Table 1 gives calculated values of mean nearest-neighbour distance, band gap, layer spacing and energy above the bulk for 15 sheets that contain iodine. The calculations used r2SCAN+D3(BJ) and were run in VASP.

```json
[
  {"crystal": "MgI2", "form": "2 layers", "mean nearest-neighbour distance (Å)": 2.919, "band gap (eV)": 4.2, "layer spacing (Å)": 6.916, "energy above the bulk (J/m²)": 0.19},
  {"crystal": "LaI3", "form": "2 layers", "mean nearest-neighbour distance (Å)": 3.174, "band gap (eV)": 3.5, "layer spacing (Å)": 7.072, "energy above the bulk (J/m²)": 0.15},
  {"crystal": "SbAsI3Cl3", "form": "2 layers", "mean nearest-neighbour distance (Å)": 2.501, "band gap (eV)": 2.8, "layer spacing (Å)": 6.493, "energy above the bulk (J/m²)": 0.15},
  {"crystal": "PbI2", "form": "4 layers", "mean nearest-neighbour distance (Å)": 3.242, "band gap (eV)": 2.7, "layer spacing (Å)": 7.055, "energy above the bulk (J/m²)": 0.17},
  {"crystal": "BiSbI6", "form": "2 layers", "mean nearest-neighbour distance (Å)": 3.041, "band gap (eV)": 2.4, "layer spacing (Å)": 7.043, "energy above the bulk (J/m²)": 0.18},
  {"crystal": "SbAsI6", "form": "2 layers", "mean nearest-neighbour distance (Å)": 2.857, "band gap (eV)": 2.3, "layer spacing (Å)": 6.868, "energy above the bulk (J/m²)": 0.20},
  {"crystal": "BiSbS2I2", "form": "2 layers", "mean nearest-neighbour distance (Å)": 2.743, "band gap (eV)": 1.9, "layer spacing (Å)": 8.593, "energy above the bulk (J/m²)": 0.39},
  {"crystal": "HgI2", "form": "3 layers", "mean nearest-neighbour distance (Å)": 2.827, "band gap (eV)": 1.7, "layer spacing (Å)": 6.347, "energy above the bulk (J/m²)": 0.21},
  {"crystal": "Ag2IBr", "form": "3 layers", "mean nearest-neighbour distance (Å)": 2.773, "band gap (eV)": 1.3, "layer spacing (Å)": 7.103, "energy above the bulk (J/m²)": 0.26},
  {"crystal": "SnPbI6", "form": "2 layers", "mean nearest-neighbour distance (Å)": 2.930, "band gap (eV)": 1.1, "layer spacing (Å)": 6.729, "energy above the bulk (J/m²)": 0.19},
  {"crystal": "Tl2Pt4Bi3I3", "form": "2 layers", "mean nearest-neighbour distance (Å)": 2.754, "band gap (eV)": 0.8, "layer spacing (Å)": 6.100, "energy above the bulk (J/m²)": 0.45},
  {"crystal": "BiTeI", "form": "4 layers", "mean nearest-neighbour distance (Å)": 3.117, "band gap (eV)": 0.6, "layer spacing (Å)": 7.074, "energy above the bulk (J/m²)": 0.28},
  {"crystal": "In2SbI", "form": "2 layers", "mean nearest-neighbour distance (Å)": 2.922, "band gap (eV)": 0.5, "layer spacing (Å)": 8.956, "energy above the bulk (J/m²)": 0.22},
  {"crystal": "MoPI", "form": "2 layers", "mean nearest-neighbour distance (Å)": 2.557, "band gap (eV)": 0.0, "layer spacing (Å)": 6.351, "energy above the bulk (J/m²)": 1.04},
  {"crystal": "YCI", "form": "2 layers", "mean nearest-neighbour distance (Å)": 2.250, "band gap (eV)": 0.0, "layer spacing (Å)": 10.470, "energy above the bulk (J/m²)": 0.27}
]
```

In most cases, a larger band gap goes with a lower energy above the bulk. BiSbS2I2 runs against this tendency when compared with In2SbI. Its band gap is larger, with 1.9 eV as opposed to 0.5 eV. Its energy above the bulk, however, is higher, with 0.39 J/m² as opposed to 0.22 J/m².